Formation energy and mean nearest-neighbour distance for a set of crystals of space group C222

The table lists formation energy and mean nearest-neighbour distance for 14 crystals of space group C222, calculated with PBEsol in the unnamed code.

```
crystal       formation energy (eV/atom)  mean nearest-neighbour distance (Å)
Hf2TiRuO8                        -2.6843                                1.981
HfTiGe2O8                        -2.4625                                1.917
Si2CO6                           -2.1471                                1.480
HfSn3O8                          -2.1184                                2.056
Nb2VSi6                          -0.6178                                2.518
ZrTi2VSi6Ge2                     -0.5612                                2.559
ZrTaMo2Si8                       -0.5305                                2.530
Al5InP6                          -0.5130                                2.382
Al5InAs6                         -0.3931                                2.470
Ga2InN3                          -0.3425                                1.990
NbW2Ge6                          -0.1233                                2.628
Al5InSb6                         -0.1107                                2.678
V2Zn3Al3                         -0.0816                                2.586
AuSn2Bi2                         -0.0285                                2.930
```

A larger mean nearest-neighbour distance mostly goes with a higher formation energy in this table. Compared with Ga2InN3, Nb2VSi6 has a larger mean nearest-neighbour distance (2.518 Å against 1.990 Å) but a lower formation energy (-0.6178 eV/atom against -0.3425 eV/atom), contrary to the tendency. Replacing one element by the next member of its group raises the mean nearest-neighbour distance at each step: Al5InP6 2.382 Å, Al5InAs6 2.470 Å, Al5InSb6 2.678 Å. The results do not address whether each crystal can be made. Not all of them have been made, and some exist only on paper.